Runs in VASP with PBE+D3(BJ) gave the volume per atom and density of the 9 crystals that contain phosphorus listed in the table. Mean atomic masses were taken from the formulas, not from the calculations.

```
crystal,structure,mean atomic mass (u),volume per atom (Å³),density (g/cm³)
Cd2PI,P3m1,96,31.257,5.1
In4SbAs2P,Amm2,95,29.355,5.4
Sn2AsP,P4/mmm,86,22.284,6.4
AlGa2In3As3P3,P31m,69,24.142,4.7
CdGeAs4P2,P-6m2,68,18.711,6.1
GaIn3P4,Amm2,67,24.177,4.6
LiDyPCl,R3m,59,21.162,4.6
AlInP2,R3m,51,22.748,3.7
AsP3,Cm,42,18.707,3.7
```

Similar mean atomic mass did not mean similar density here. For AlGa2In3As3P3 and CdGeAs4P2 the mean atomic mass was 69 u and 68 u, while the density was 4.7 g/cm³ and 6.1 g/cm³. In most cases, a crystal with a higher mean atomic mass also showed a higher density. One case ran the other way: Cd2PI, with the higher mean atomic mass (96 u against 86 u for Sn2AsP), had a density of 5.1 g/cm³, lower than the 6.4 g/cm³ of Sn2AsP. Cd2PI had heavier atoms than Sn2AsP and was still less dense. This followed entirely from the larger volume per atom, 31.257 Å³ compared with 22.284 Å³, since density is mean atomic mass over volume per atom.